Below are band gap, electron affinity and ionisation energy of 15 films that contain aluminium, calculated with r2SCAN using VASP. The structures were relaxed with LDA beforehand.

```
crystal	crystal structure	film	band gap (eV)	electron affinity (eV)	ionisation energy (eV)
AlGa4As3P2(11-20)	R3m	5.9 Å	0.5	4.932	5.411
NaAlSi(100)	P4/nmm	4.1 Å	0.6	2.685	3.261
AlSb(110)	zinc blende	15.2 Å	0.7	4.324	5.058
AlGa2Sb3(11-20)	P3m1	8.6 Å	0.8	4.021	4.833
Sc2AlIn3N6(010)	C2/m	9.5 Å	0.9	3.212	4.093
Al5InSb6(10-10)	P31m	19.6 Å	1.1	3.867	4.973
Al3As2P(100)	I-4m2	9.9 Å	1.1	4.581	5.692
AlGa4As5(010)	Cm	8.0 Å	1.3	4.020	5.289
AlGaSbAs(11-20)	P3m1	8.3 Å	1.3	3.945	5.244
InAlN2(110)	I-42d	9.9 Å	1.5	3.979	5.449
ScAlN2(110)	P4/mmm	12.8 Å	1.6	2.068	3.660
GaAl3As4(010)	Cm	8.0 Å	2.0	3.760	5.718
GaAlAs2(010)	Cm	4.0 Å	2.2	3.679	5.877
Al2AsP(11-20)	P3m1	3.9 Å	2.4	3.651	6.085
AlGaO3(11-20)	R3c	9.7 Å	3.0	4.363	7.350
```

The band gap and the ionisation energy tend to move together: larger band gap, higher ionisation energy. Compare ScAlN2(110) and AlGa4As3P2(11-20): the band gap of ScAlN2(110) is larger (1.6 eV against 0.5 eV), while its ionisation energy is lower (3.660 eV against 5.411 eV). AlGaO3(11-20) has the largest band gap (3.0 eV), AlGa4As3P2(11-20) the smallest (0.5 eV).